All electron affinity and net spin moment per atom values in the following table come from r2SCAN calculations in the unnamed plane-wave code. The table covers 8 single layers.

| crystal | electron affinity (eV) | net moment per atom (μB) |
|---|---|---|
| CoNiO4 | 7.91 | 0.2 |
| MnSb2F12 | 5.64 | 0.3 |
| VClO | 5.56 | 0.7 |
| MgMnBr4 | 3.68 | 0.8 |
| CoCl2 | 5.35 | 1.0 |
| Cr2BrClO2 | 4.71 | 1.0 |
| CrClO | 4.83 | 1.0 |
| CrBrO | 4.62 | 1.0 |

As a rule, where the net spin moment per atom is larger, the electron affinity is smaller. Compare CoCl2 with MgMnBr4: with net spin moment per atom values of 1.0 μB and 0.8 μB, the net spin moment per atom of CoCl2 is larger. Its electron affinity, however, is larger, at 5.35 eV against 3.68 eV. I split the table into the 3 crystals that contain bromine and the remaining ones. Their mean electron affinities are 4.34 eV and 5.86 eV. The electron affinity ranges from 3.68 eV for MgMnBr4 up to 7.91 eV for CoNiO4.